Using SIESTA, the density of states near the Fermi level and maximum atomic spin moment were calculated at the PW91 level for 6 films that contain nickel, and the values are summarised in the following table. The geometries were taken from earlier relaxations performed with PBE.

```json
[
  {"crystal": "Ni3Pt(111)", "crystal structure": "Cu3Au type", "film": "4.2 Å", "DOS within 0.2 eV of the Fermi level (states/eV per atom)": 1.84, "max. spin moment of an atom (μB)": 0.76},
  {"crystal": "MnCoNi2(110)", "crystal structure": "Pmmm", "film": "8.3 Å", "DOS within 0.2 eV of the Fermi level (states/eV per atom)": 1.05, "max. spin moment of an atom (μB)": 3.90},
  {"crystal": "NiPd(11-20)", "crystal structure": "R-3m", "film": "8.1 Å", "DOS within 0.2 eV of the Fermi level (states/eV per atom)": 1.69, "max. spin moment of an atom (μB)": 0.96},
  {"crystal": "La2NiS4(100)", "crystal structure": "I4/mmm", "film": "7.0 Å", "DOS within 0.2 eV of the Fermi level (states/eV per atom)": 0.56, "max. spin moment of an atom (μB)": 0.60},
  {"crystal": "Fe2Ni9Pt(0001)", "crystal structure": "P-3m1", "film": "18.6 Å", "DOS within 0.2 eV of the Fermi level (states/eV per atom)": 1.12, "max. spin moment of an atom (μB)": 3.09},
  {"crystal": "FeCoNi(11-20)", "crystal structure": "P3m1", "film": "3.8 Å", "DOS within 0.2 eV of the Fermi level (states/eV per atom)": 1.31, "max. spin moment of an atom (μB)": 3.03}
]
```

The data show no consistent trend linking the maximum atomic spin moment to the density of states near the Fermi level. Of the crystals considered, MnCoNi2(110) has the largest maximum atomic spin moment, at 3.90 μB, whereas La2NiS4(100), at 0.60 μB, has the smallest.